### Crystals of space group I-4: formation energy, mean nearest-neighbour distance and minimum direct gap

The table below lists 13 crystals of space group I-4. For each crystal it gives the formation energy, mean nearest-neighbour distance and minimum direct gap. All values were calculated with mBEEF in VASP.

| crystal | formation energy (eV/atom) | mean nearest-neighbour distance (Å) | minimum direct gap (eV) |
|---|---|---|---|
| Cd2SiSnP4 | −0.1914 | 2.367 | 1.68 |
| Be2GeSnAs4 | −0.2552 | 2.325 | 1.37 |
| GaAuSnS4 | −0.4023 | 2.339 | 1.25 |
| Al2CuAgTe4 | −0.4635 | 2.622 | 1.61 |
| BeAg2GeS4 | −0.5100 | 2.245 | 2.11 |
| GaAgSnS4 | −0.5147 | 2.348 | 1.91 |
| HfZnCu2Se4 | −0.6676 | 2.452 | 1.55 |
| LiGaSnS4 | −0.8418 | 2.324 | 2.82 |
| HfSnS4 | −0.9061 | 2.386 | 2.05 |
| SiPbO4 | −1.8713 | 1.696 | 2.78 |
| SnSiO4 | −2.2809 | 1.672 | 3.99 |
| SiGeO4 | −2.4874 | 1.634 | 5.58 |
| TiSiO4 | −3.1982 | 1.642 | 4.86 |

Let us start with the minimum direct gap. SiGeO4 has the largest minimum direct gap in the table, at 5.58 eV. GaAuSnS4 has the smallest, at 1.25 eV. A pattern appears when we sort by minimum direct gap. As the minimum direct gap becomes larger, the formation energy mostly becomes lower. Some crystals may break the pattern. Take Cd2SiSnP4 and GaAuSnS4 as a counterexample. Their minimum direct gap values are 1.68 eV and 1.25 eV. Their formation energy values are −0.1914 eV/atom and −0.4023 eV/atom. So Cd2SiSnP4 has the larger minimum direct gap, but its formation energy is higher. Likewise, BeAg2GeS4 and HfZnCu2Se4 do not fit the tendency. The minimum direct gap of BeAg2GeS4, 2.11 eV, is larger than the 1.55 eV of HfZnCu2Se4. Even so, BeAg2GeS4 has the higher formation energy. Its value is −0.5100 eV/atom, while HfZnCu2Se4 has −0.6676 eV/atom. Let us compare averages. The 4 crystals that contain oxygen have a mean minimum direct gap of 4.30 eV. The rest have a mean minimum direct gap of 1.82 eV.